## Calculated maximum zone-centre phonon frequency without LO shift, lattice parameter a and elastic constant C11 of crystals of space group P312

The maximum zone-centre phonon frequency without LO shift, lattice parameter a and elastic constant C11 of 15 crystals of space group P312 appear in the table that follows. They come from calculations with PBEsol, carried out in VASP.

```
crystal    max. phonon at Γ, no LO shift (cm⁻¹)  a (Å)  C11 (GPa)
CaBiAsO6                                    644  5.222      230.9
CdMoSiO6                                    782  4.934      298.5
LiZnAlF6                                    563  4.869      160.5
BaTaSbO6                                    719  5.373      204.9
LiMgAlF6                                    576  4.826      162.7
SrMnSO6                                     757  4.763      283.3
GaBiSO6                                     730  4.891      304.8
BaNaVF6                                     521  5.595       74.2
CaSnPbCl6                                   234  7.079       44.9
SrMnWO6                                     795  5.069      231.4
GaBiSeO6                                    669  5.029      277.8
SrMnSeO6                                    698  4.913      250.6
GaBiTeO6                                    680  5.180      263.7
SrPtTeO6                                    659  5.240      218.4
GaWBiO6                                     777  5.167      267.5
```

Crystals with a higher maximum zone-centre phonon frequency without LO shift tend, on the whole, to have a higher elastic constant C11 as well. Compare SrMnWO6 with GaBiSO6. The maximum zone-centre phonon frequency without LO shift of SrMnWO6 is higher (795 cm⁻¹ against 730 cm⁻¹), while its elastic constant C11 is lower (231.4 GPa against 304.8 GPa). A further case runs against the trend. For BaTaSbO6 the maximum zone-centre phonon frequency without LO shift is 719 cm⁻¹ and for GaBiSeO6 it is 669 cm⁻¹, so BaTaSbO6 has the higher maximum zone-centre phonon frequency without LO shift. Even so, the elastic constant C11 of BaTaSbO6, 204.9 GPa, is lower than the 277.8 GPa of GaBiSeO6.